## The electron affinity, ionisation energy and band gap of films with (11-20) faces

The following table gathers calculated electron affinity, ionisation energy and band gap for 7 films with (11-20) faces. The calculations were performed in SIESTA at the PBEsol+D3 level. Structural relaxation had been carried out in advance with PBE.

| crystal | crystal structure | film | electron affinity (eV) | ionisation energy (eV) | band gap (eV) |
|---|---|---|---|---|---|
| InCuO2(11-20) | P6_3/mmc | 5.0 Å | 4.4 | 4.66 | 0.3 |
| AlGa4Sb5(11-20) | R3m | 8.8 Å | 3.9 | 4.54 | 0.7 |
| InAlN2(11-20) | R3m | 10.0 Å | 4.3 | 5.16 | 0.9 |
| Zn2CdO3(11-20) | P3m1 | 8.4 Å | 4.8 | 5.72 | 1.0 |
| AlGa2AsP2(11-20) | P3m1 | 7.9 Å | 4.1 | 5.29 | 1.2 |
| AlGaO3(11-20) | R3c | 4.9 Å | 4.9 | 6.80 | 1.9 |
| MgZnO2(11-20) | P3m1 | 4.9 Å | 3.1 | 5.39 | 2.3 |

The extremes of band gap are found in MgZnO2(11-20) (2.3 eV) and InCuO2(11-20) (0.3 eV). Taken as a whole, the table shows the band gap increasing with the ionisation energy, albeit not in every case. The tendency does not hold for InCuO2(11-20) and AlGa4Sb5(11-20). Although the ionisation energy of InCuO2(11-20) is higher (4.66 eV as against 4.54 eV), its band gap of 0.3 eV is smaller than the 0.7 eV of AlGa4Sb5(11-20).